Calculated values of the formation energy, effective electron mass and minimum direct gap for 10 crystals of space group P-43m are summarized below. The calculations used PBE as implemented in GPAW.

```
crystal     formation energy (eV/atom)  electron mass (mₑ)  minimum direct gap (eV)
Li4InAg3S4                     −0.6069               0.741                     1.10
HfTi3C4                        −0.2283               0.529                     0.39
Zn4TeSe3                       −0.6341               0.085                     0.97
Y3ZnTlP4                       −0.8330               0.673                     1.81
Be4TeSe3                       −0.6628               0.320                     2.08
Cs4SnS4                        −1.0016               0.500                     2.17
Na3YZnSe4                      −0.9746               0.572                     1.62
Na3SrYSe4                      −1.2703               0.353                     2.57
Na3YMgSe4                      −1.1312               0.483                     2.31
KLi4Ag3S4                      −0.7256               0.195                     0.98
```

The largest minimum direct gap in the table belongs to Na3SrYSe4 (2.57 eV), and the smallest to HfTi3C4 (0.39 eV). Crystals with a larger minimum direct gap tend to have a lower formation energy, although the trend is not strict. Compared with Na3YZnSe4, Be4TeSe3 has a larger minimum direct gap (2.08 eV versus 1.62 eV) but a formation energy that is higher (−0.6628 eV/atom versus −0.9746 eV/atom), contrary to the general tendency. A mean minimum direct gap of 2.17 eV is found for the 3 crystals that contain sodium, compared with 1.36 eV for the rest.